Calculated c-axis thermal expansion coefficient at 300 K and maximum zone-centre phonon frequency without LO shift for crystals of two elements

The table below lists the c-axis thermal expansion coefficient at 300 K and maximum zone-centre phonon frequency without LO shift of 8 crystals of two elements. All values were calculated with PBEsol in Quantum ESPRESSO 7.5.

| crystal | structure | c-axis thermal expansion coefficient at 300 K (×10⁻⁶/K) | max. phonon at Γ, no LO shift (cm⁻¹) |
|---|---|---|---|
| K3P | P6_3/mmc | 34 | 173.92 |
| ZrB2 | P6/mmm | 6 | 783.80 |
| TiS | WC type | 7 | 387.96 |
| CuRu2 | CdI2 type | 9 | 265.59 |
| CaZn5 | P6/mmm | 14 | 243.39 |
| AlCl3 | R-3c | 16 | 365.62 |
| YC2 | I4/mmm | 4 | 1655.49 |
| ZnS | wurtzite | 6 | 339.40 |

When the crystals were compared, those with a higher maximum zone-centre phonon frequency without LO shift mostly had a smaller c-axis thermal expansion coefficient at 300 K. This did not hold for AlCl3 and CuRu2. The maximum zone-centre phonon frequency without LO shift of AlCl3 was higher, 365.62 cm⁻¹ against 265.59 cm⁻¹, yet its c-axis thermal expansion coefficient at 300 K was larger, 16 ×10⁻⁶/K against 9 ×10⁻⁶/K. YC2 had the highest maximum zone-centre phonon frequency without LO shift of all the crystals, 1655.49 cm⁻¹, whereas the maximum zone-centre phonon frequency without LO shift of K3P was the lowest, 173.92 cm⁻¹.